### Calculated energy above the bulk, layer spacing and ionisation energy for sheets that contain tin

The table below lists the energy above the bulk, layer spacing and ionisation energy of 12 sheets that contain tin. All values were calculated with rev-vdW-DF2 in VASP 6.6.1.

```
crystal       form  energy above the bulk (J/m²)  layer spacing (Å)  ionisation energy (eV)
SnS       5 layers                          0.52              5.663                    4.60
SnSe      2 layers                          0.49              5.801                    4.54
SnO       5 layers                          0.42              4.880                    4.41
Sn2PbO3   2 layers                          0.42              5.014                    4.67
SnF4      2 layers                          0.37              3.985                   10.89
V2Sn3O8   3 layers                          0.34              6.717                    5.77
PtSn3Se8  2 layers                          0.32              5.885                    5.99
PtSn2S6   2 layers                          0.32              5.661                    6.45
PtSnS4    2 layers                          0.31              5.569                    6.19
SnS2      5 layers                          0.30              5.853                    6.76
NiSnBr6   2 layers                          0.22              6.185                    6.53
SnPbBr4   2 layers                          0.18              6.403                    6.65
```

Among these crystals the energy above the bulk is highest for SnS and lowest for SnPbBr4, with values of 0.52 J/m² and 0.18 J/m². As a rule, crystals with a higher energy above the bulk have a lower ionisation energy, though the tendency is not strict. Compare SnF4 with PtSnS4: the energy above the bulk of SnF4 is higher (0.37 J/m² against 0.31 J/m²), while its ionisation energy is higher (10.89 eV against 6.19 eV). This runs against the tendency.